Elastic constants C44 for crystals of the CsCl type

The table lists the elastic constants C44 of 15 crystals of the CsCl type, calculated with MACE-MPA-0 in MACE. The formula, not the calculation, gives the mean atomic mass.

| crystal | mean atomic mass (u) | C44 (GPa) |
|---|---|---|
| ZnRe | 125.8 | 117.12 |
| FeRh | 79.4 | 109.07 |
| TiFe | 51.9 | 89.99 |
| TiRu | 74.5 | 82.26 |
| InMo | 105.4 | 73.41 |
| GaIr | 131.0 | 69.92 |
| TiCo | 53.4 | 54.88 |
| TiPt | 121.5 | 51.93 |
| YMg | 56.6 | 42.83 |
| YCu | 76.2 | 39.76 |
| NiSi | 43.4 | 39.50 |
| LiHg | 103.8 | 27.16 |
| CaHg | 120.3 | 20.34 |
| InSn | 116.8 | 11.04 |
| AgSn | 113.3 | 5.63 |

The highest elastic constant C44 belongs to ZnRe (117.12 GPa), the lowest elastic constant C44 to AgSn (5.63 GPa). Knowing the mean atomic mass says little here about the elastic constant C44.